**Table of net spin moment per atom and band gap for crystals that contain copper**

Calculated values, LDA+U in VASP 6.6.1: net spin moment per atom and band gap for 6 crystals that contain copper, one row per crystal. Geometries: relaxed earlier with PBE, then kept fixed for these calculations. The mean atomic mass is not a result of the calculations. It follows from the formula.

| crystal | structure | net moment per atom (μB) | mean atomic mass (u) | band gap (eV) |
|---|---|---|---|---|
| Zr2FeCuO6 | R3 | 0.500 | 40 | 1.298 |
| MgMn3Cu2O8 | R-3m | 0.643 | 32 | 0.196 |
| SrCu3Ru4O12 | Im-3 | 0.019 | 44 | 0.000 |
| BaCu3Ru4O12 | Im-3 | 0.013 | 46 | 0.000 |
| Hf2FeCuO6 | R3 | 0.500 | 57 | 1.213 |
| CaCu3Ru4O12 | Im-3 | 0.022 | 41 | 0.000 |

The band gap and the net spin moment per atom tend to rise together in this table, although a few rows break the pattern. One exception is Zr2FeCuO6: its band gap is larger than that of MgMn3Cu2O8 (1.298 eV against 0.196 eV), yet its net spin moment per atom is smaller (0.500 μB against 0.643 μB). The net spin moment per atom runs from 0.013 μB for BaCu3Ru4O12 up to 0.643 μB for MgMn3Cu2O8. Replacing one element by the next in its group, CaCu3Ru4O12 0.022 μB, SrCu3Ru4O12 0.019 μB, BaCu3Ru4O12 0.013 μB, lowers the net spin moment per atom each time. The 3 crystals that contain ruthenium have a mean net spin moment per atom of 0.018 μB, the others one of 0.548 μB.